## Table of mean nearest-neighbour distance, Young's modulus and Poisson's ratio for crystals of space group Pm

This page collects mean nearest-neighbour distance, Young's modulus and Poisson's ratio for 9 crystals of space group Pm. All values come from MACE-MPA-0+D3(BJ) calculations in MACE 0.3.16.

```
crystal,mean nearest-neighbour distance (Å),Young's modulus (GPa),Poisson's ratio
HfTiAs2Br2,2.6081,46,0.2502
Ba2SeSO6,1.8678,65,0.2870
Bi2Sb6Te6Se5S,2.9232,44,0.2991
HfZnAl2N4,1.9199,207,0.3005
ZnCdBi4O12,2.1286,102,0.3080
ZnAl6SiN8,1.8467,274,0.2579
W3MoTe2Se2S4,2.4828,91,0.2391
ZrSnSe2S2,2.5923,56,0.2682
W2Mo2SeS7,2.4121,104,0.2366
```

Crystals with a higher Young's modulus mostly have a smaller mean nearest-neighbour distance. One departure is seen for W2Mo2SeS7, whose Young's modulus of 104 GPa is higher than the 65 GPa of Ba2SeSO6, while its mean nearest-neighbour distance of 2.4121 Å is larger than the 1.8678 Å of Ba2SeSO6.

For Young's modulus, the values run between 44 GPa for Bi2Sb6Te6Se5S and 274 GPa for ZnAl6SiN8. On average, the Young's modulus comes to 194 GPa for the 3 crystals that contain zinc and to 68 GPa for the rest.